For this sheet I ran PBEsol calculations in VASP on 16 bismuth-doped crystals that contain selenium. The table gives the resulting change in volume per atom and distance to the site's neighbours.

| crystal | crystal structure | defect | change in volume (%) | mean distance to neighbours (Å) |
|---|---|---|---|---|
| Sb4Te5Se | P1 | Bi-doped, cell of 40 atoms | -0.325 | 3.057 |
| MgCdSe2 | I-42d | Bi-doped, cell of 32 atoms | 1.802 | 2.827 |
| SnPb3Te3Se | P4/mmm | Bi-doped, cell of 32 atoms | 0.477 | 3.185 |
| Li2Mg3As2Se | P4/mmm | Bi-doped, cell of 32 atoms | 2.754 | 2.803 |
| ZnSe | wurtzite | Bi-doped, +0.75% biaxial strain in the (0001) plane, cell of 36 atoms | 1.347 | 2.630 |
| Zn6TeSeS4 | P3m1 | Bi-doped, cell of 48 atoms | -0.028 | 2.614 |
| ZnCdHgSe3 | Imm2 | Bi-doped, cell of 30 atoms | 2.222 | 2.840 |
| CdHg2Se3 | P3m1 | Bi-doped, cell of 24 atoms | 3.108 | 2.836 |
| Mg3SeS2 | P3m1 | Bi-doped, cell of 24 atoms | 3.974 | 2.787 |
| Mg4TeSe3 | P-43m | Bi-doped, cell of 32 atoms | 1.990 | 2.846 |
| Cd2HgSeS2 | P3m1 | Bi-doped, cell of 24 atoms | 3.419 | 2.745 |
| MnSe | rock salt | Bi-doped, cell of 28 atoms | 1.083 | 2.840 |
| ZnCdSe2 | P3m1 | Bi-doped, cell of 32 atoms | 1.622 | 2.744 |
| Zn5HgTe4Se2 | P3m1 | Bi-doped, cell of 36 atoms | 1.368 | 2.740 |
| Cd2HgTe2Se | P3m1 | Bi-doped, cell of 24 atoms | 1.966 | 2.826 |
| Pb4TeSe3 | Pm-3m | Bi-doped, cell of 32 atoms | -0.265 | 3.040 |

The change in volume per atom ranges from -0.325 % for Bi-doped Sb4Te5Se up to 3.974 % for Bi-doped Mg3SeS2. No clear tendency links the distance to the site's neighbours to the change in volume per atom among these crystals. I average the change in volume per atom separately: 0.740 % for the 7 crystals that contain tellurium, and 2.370 % for the rest.